For 10 crystals of space group P-3m1, the table gives the densities of states near the Fermi level that GPAW yields at the LDA level. A relaxation with rVV10 precedes these calculations and fixes the structures. The mean atomic mass does not come from the calculations but follows from the formula.

| crystal | DOS within 0.2 eV of the Fermi level (states/eV per atom) | mean atomic mass (u) |
|---|---|---|
| Ga2CuS4 | 0.38 | 47 |
| TaSn2S6 | 0.26 | 68 |
| CrTe2 | 0.57 | 102 |
| AlInAs2 | 0.45 | 73 |
| InHgB2C2 | 0.33 | 60 |
| ReSn2S6 | 0.36 | 68 |
| Ga2CoS4 | 0.25 | 47 |
| NaHgB2C2 | 0.26 | 45 |
| Ga2Ge2Te5 | 0.43 | 103 |
| LiHgB2C2 | 0.24 | 42 |

- The density of states near the Fermi level reaches its maximum for CrTe2 (0.57 states/eV per atom) and its minimum for LiHgB2C2 (0.24 states/eV per atom).
- A higher mean atomic mass tends to go with a higher density of states near the Fermi level in this set.
- An exception is TaSn2S6, whose mean atomic mass of 68 u is higher than that of Ga2CuS4 (47 u), while its density of states near the Fermi level, 0.26 states/eV per atom, is lower than that of Ga2CuS4, 0.38 states/eV per atom.
- A mean atomic mass of 102 u for CrTe2 and 103 u for Ga2Ge2Te5 puts the two close together, but the density of states near the Fermi level sets them apart: 0.57 states/eV per atom against 0.43 states/eV per atom.
- Averaged over the 3 crystals that contain boron, the density of states near the Fermi level comes to 0.28 states/eV per atom, against 0.39 states/eV per atom for the rest.

Such calculations cannot settle whether each crystal here can be made, and a few of them exist only on paper.